This table gives calculated values, not measured ones: the band gaps of 10 crystals of three elements, obtained with HSE06 in the unnamed plane-wave code. All calculations use structures relaxed beforehand with PBE+D3(BJ). The mean atomic mass column derives from the formula of each crystal, not from the calculations.

```
crystal	structure	mean atomic mass (u)	band gap (eV)
LaVSe4	P-6m2	84.3	0.00
VPtS4	P2/m	62.4	0.00
Re2SeS3	P3m1	91.3	0.00
TlAuS2	P3m1	116.4	0.00
AlB3As4	P-6m2	44.9	0.78
WSeS	P-3m1	98.3	1.22
WSeS	P6_3mc	98.3	1.29
WTeS	Cm	114.5	1.33
WMoS4	C2/m	68.0	1.34
La4Te3S3	R3m	103.5	1.40
```

The band gap hardly separates WTeS (1.33 eV) from WMoS4 (1.34 eV), while the mean atomic mass does: 114.5 u against 68.0 u. We find no clear link between the band gap and the mean atomic mass in this set. The 4 crystals that contain tungsten have a mean band gap of 1.29 eV, the others a mean of 0.36 eV.